Table of mean nearest-neighbour distance and density of states near the Fermi level for crystals that contain copper

The table lists the mean nearest-neighbour distance and density of states near the Fermi level of 9 crystals that contain copper, calculated with PBEsol in the unnamed plane-wave code.

| crystal | mean nearest-neighbour distance (Å) | DOS within 0.2 eV of the Fermi level (states/eV per atom) |
|---|---|---|
| Ni3Cu3Sn2 (R3m) | 2.5570 | 0.45 |
| YCu2Si2 (I4/mmm) | 2.4811 | 0.24 |
| ZnCuO2 (Pmma) | 1.9431 | 0.35 |
| Al2CuIr (Cmme) | 2.5394 | 0.08 |
| Ac4CuHgGe2 (R-3m) | 3.2557 | 0.90 |
| Cu2Sb (P4/nmm) | 2.5680 | 0.29 |
| SrCuAs (P6_3/mmc) | 2.6931 | 0.11 |
| Cu5Ir (C2/m) | 2.5184 | 0.58 |
| Ni2CuAuSn4 (P2/m) | 2.5711 | 0.44 |

Sorting the table by mean nearest-neighbour distance leaves the density of states near the Fermi level without a clear pattern. The density of states near the Fermi level ranges from 0.08 states/eV per atom for Al2CuIr to 0.90 states/eV per atom for Ac4CuHgGe2.